**Crystals of the CsCl type: lattice parameter a and density**

Calculations with PBE+D4, performed in VASP, yield the lattice parameter a and density of the 11 crystals of the CsCl type listed below. No calculation enters the mean atomic mass, which is given by the formula of each crystal.

```
crystal  a (Å)  density (g/cm³)  mean atomic mass (u)
TlBr     4.130              6.7                   142
TlCl     3.950              6.5                   120
SnTe     3.794              7.5                   123
PbS      3.601              8.5                   120
BiS      3.547              9.0                   121
NbTe     3.391              9.4                   110
GaF      3.118              4.9                    44
TiCo     2.957              6.9                    53
AgO      2.857              8.8                    62
AlFe     2.846              6.0                    41
CuO      2.615              7.4                    40
```

Crystals with a larger lattice parameter a tend to have a higher mean atomic mass as well. A counterexample is provided by GaF and AgO. The lattice parameter a is 3.118 Å for GaF and 2.857 Å for AgO, so that of GaF is larger. The mean atomic mass is 44 u for GaF and 62 u for AgO, so that of GaF is lower.